## Calculated formation energy and band gap for crystals of space group I4mm that contain tin

Here are calculated formation energy and band gap for 8 crystals of space group I4mm that contain tin. The calculations were done with r2SCAN in GPAW 26.7.0. Mean atomic masses are not from the calculations but from the formulas.

| crystal | formation energy (eV/atom) | band gap (eV) | mean atomic mass (u) |
|---|---|---|---|
| K2SnI4BrCl | −1.277 | 0.795 | 91 |
| WSnO5 | −1.865 | 2.600 | 55 |
| Hf2TiSnPb4O12 | −2.401 | 2.833 | 77 |
| Cd2SnSe2S | −0.564 | 0.000 | 89 |
| InCu2Au2Sn | −0.117 | 0.000 | 126 |
| Cs2SnI4BrCl | −1.383 | 0.759 | 112 |
| Rb2SnI4BrCl | −1.325 | 0.758 | 101 |
| Cu2AgAuSn2 | 0.014 | 0.000 | 112 |

As a rule, the larger the band gap, the lower the formation energy, although the trend is not strict. One case against the trend: for K2SnI4BrCl the band gap is 0.795 eV and the formation energy is −1.277 eV/atom, for Cs2SnI4BrCl the band gap is 0.759 eV and the formation energy is −1.383 eV/atom. The larger band gap here comes with the higher formation energy. In the series K2SnI4BrCl 0.795 eV, Rb2SnI4BrCl 0.758 eV, Cs2SnI4BrCl 0.759 eV, only one element changes, moving down its group, but the band gap neither rises nor falls all the way.